**Calculated effective hole mass, band gap, effective electron mass and volume per atom of crystals of space group P-43m**

The following table summarises calculated effective hole mass, band gap, effective electron mass and volume per atom for 7 crystals of space group P-43m, obtained with rev-vdW-DF2 in CP2K 2026.2.

| crystal | hole mass (mₑ) | band gap (eV) | electron mass (mₑ) | volume per atom (Å³) |
|---|---|---|---|---|
| Zn3CdS4 | 0.337 | 1.546 | 0.1 | 21.413 |
| MgZn3Se4 | 0.254 | 1.278 | 0.1 | 24.398 |
| Mg3ZnSe4 | 0.388 | 1.898 | 0.2 | 26.256 |
| Mg3CdSe4 | 0.381 | 1.701 | 0.1 | 27.845 |
| Mg3HgSe4 | 0.316 | 1.159 | 0.1 | 28.052 |
| Mg3PbSe4 | 0.709 | 1.145 | 0.4 | 30.567 |
| Zn3CdTe4 | 0.158 | 0.830 | 0.1 | 31.206 |

The volume per atom ranges from 21.413 Å³ for Zn3CdS4 to 31.206 Å³ for Zn3CdTe4. The volume per atom and the band gap broadly move in opposite directions. Where the volume per atom is larger, the band gap is usually smaller. The trend does not hold for every pair. For Mg3ZnSe4 the volume per atom is 26.256 Å³, larger than the 21.413 Å³ of Zn3CdS4, but the band gap of Mg3ZnSe4 is 1.898 eV, which is larger than the 1.546 eV found for Zn3CdS4. Mg3CdSe4 and MgZn3Se4 also go against the tendency. Although the volume per atom of Mg3CdSe4 is larger (27.845 Å³ compared with 24.398 Å³ for MgZn3Se4), its band gap of 1.701 eV is larger than the 1.278 eV found for MgZn3Se4.